I ran 9 crystals of four elements through MACE 0.3.16 at the MACE-MPA-0 level. The table gives their Debye temperature and estimated Vickers hardness.

```
crystal      structure  elastic Debye temperature (K)  estimated Vickers hardness (GPa)
AlB2AsP2          P3m1                            515                              7.57
Ga3In5Sb4P4         Pm                            233                              3.50
Si14Ge4SnC          P1                            413                              5.82
Ga3InB2P6           C2                            404                              6.28
Al3Ga2InP6          Pm                            419                              6.21
GaIn2AsP2         Imm2                            282                              4.44
Si5Ge2SnC4          R3                            464                              7.48
GaIn3SbAs3        Amm2                            209                              3.03
Si5GeSnC5           Cm                            605                             11.57
```

The highest estimated Vickers hardness in the table belongs to Si5GeSnC5 (11.57 GPa). The lowest belongs to GaIn3SbAs3 (3.03 GPa). Crystals with a higher Debye temperature mostly have a higher estimated Vickers hardness as well. It's a tendency, not a rule. Si14Ge4SnC and Ga3InB2P6 go against this. Si14Ge4SnC has the higher Debye temperature of the two (413 K against 404 K), but its estimated Vickers hardness is lower: 5.82 GPa against 6.28 GPa.

Keep in mind that some of these crystals exist only on paper. The calculations do not tell us whether all of them can be made.